Here we collect 9 films with (100) faces that contain copper and their surface energy and mean nearest-neighbour distance. Every value was calculated with EAM, using LAMMPS.

| crystal | crystal structure | film | surface energy (J/m²) | mean nearest-neighbour distance (Å) |
|---|---|---|---|---|
| NiCu6(100) | C2/m | 4.1 Å | 2.29 | 2.4948 |
| NiCu(100) | C2/m | 13.6 Å | 1.86 | 2.4885 |
| NiCu2(100) | Immm | 3.7 Å | 1.86 | 2.4838 |
| Co2Cu4Ag(100) | C2/m | 5.3 Å | 1.83 | 2.5341 |
| CoNiCu2(100) | I-4m2 | 7.1 Å | 1.74 | 2.4969 |
| CuAu(100) | Pmmn | 4.2 Å | 1.73 | 2.5347 |
| CoCu(100) | C2/m | 12.1 Å | 1.71 | 2.4965 |
| Cu5Au2(100) | C2/m | 13.1 Å | 1.68 | 2.5237 |
| TiCu(100) | Pnma | 10.4 Å | 1.63 | 2.7026 |

Of all crystals in the table, NiCu6(100) has the highest surface energy (2.29 J/m²) and TiCu(100) the lowest surface energy (1.63 J/m²). There is a rough trend that the mean nearest-neighbour distance is smaller where the surface energy is higher. The trend breaks for Co2Cu4Ag(100) and CoCu(100). Co2Cu4Ag(100) has a surface energy of 1.83 J/m² and CoCu(100) one of 1.71 J/m², yet the mean nearest-neighbour distance is 2.5341 Å for Co2Cu4Ag(100) and 2.4965 Å for CoCu(100), so larger for Co2Cu4Ag(100).